Calculations with SevenNet-l3i5 in SevenNet gave the mean nearest-neighbour distance, lattice parameter c and density of 9 crystals of space group Pnma that contain arsenic, which are collected in the table.

```
crystal	mean nearest-neighbour distance (Å)	c (Å)	density (g/cm³)
CuAsS	2.29	5.46	4.753
WAsO5	1.76	6.88	5.008
CuAsTe	2.46	5.94	5.752
CuAsO	1.90	4.91	5.753
MnAs	2.36	6.03	7.512
FeAs	2.32	5.98	8.065
CoAs	2.30	5.84	8.269
MoAs	2.55	6.47	8.622
RuAs	2.48	6.43	9.410
```

- In general, the density is higher where the mean nearest-neighbour distance is larger.
- An exception is found in CuAsTe and CoAs: the mean nearest-neighbour distance of CuAsTe is larger (2.46 Å against 2.30 Å), but its density of 5.752 g/cm³ is lower than the 8.269 g/cm³ of CoAs.
- Of all entries, RuAs has the highest density (9.410 g/cm³) and CuAsS the lowest (4.753 g/cm³).